# Point defects in crystals that contain cadmium compared by defect formation energy, outward shift of the neighbours and maximum shift of a host atom

Below are 7 point defects in crystals that contain cadmium. For each, defect formation energy, outward shift of the neighbours and maximum shift of a host atom were computed with PBE in VASP.

```
crystal      crystal structure                                                defect  defect formation energy (eV)  mean outward shift of neighbours (Å)  max. shift of a host atom (Å)
Mg2Zn2CdO5                 R3m             O vacancy (site 3 of 5), cell of 29 atoms                           5.2                                 -0.02                           0.26
CdZnS2                    P3m1   S vacancy (next to 1 Cd and 3 Zn), cell of 35 atoms                           3.0                                 -0.03                           0.92
MgCdTe2                    R3m  Te vacancy (next to 3 Cd and 1 Mg), cell of 27 atoms                           2.6                                 -0.13                           0.92
BeCdSi2P4                  I-4                   Si-on-Be antisite, cell of 32 atoms                           2.1                                  0.06                           0.06
Mg2Cd4Se3S3              P-3m1            Se vacancy (site 2 of 2), cell of 35 atoms                           1.7                                  0.03                           0.04
Cd3TeSeS                  P3m1     Te-on-Se antisite (site 2 of 2), cell of 36 atoms                           0.4                                  0.13                           0.15
CdPbSeS                    R3m                    Se-on-S antisite, cell of 28 atoms                           0.0                                  0.06                           0.08
```

Of the crystals, 3 contain selenium. Their mean maximum shift of a host atom is 0.09 Å, against 0.54 Å for the others. Crystals with a larger outward shift of the neighbours tend to have a smaller maximum shift of a host atom. The Te-on-Se antisite in Cd3TeSeS and the Se vacancy in Mg2Cd4Se3S3 go against this. The Te-on-Se antisite in Cd3TeSeS has the larger outward shift of the neighbours (0.13 Å against 0.03 Å) but the larger maximum shift of a host atom (0.15 Å against 0.04 Å). The energies are for neutral defects, with atoms exchanged with the pure elements.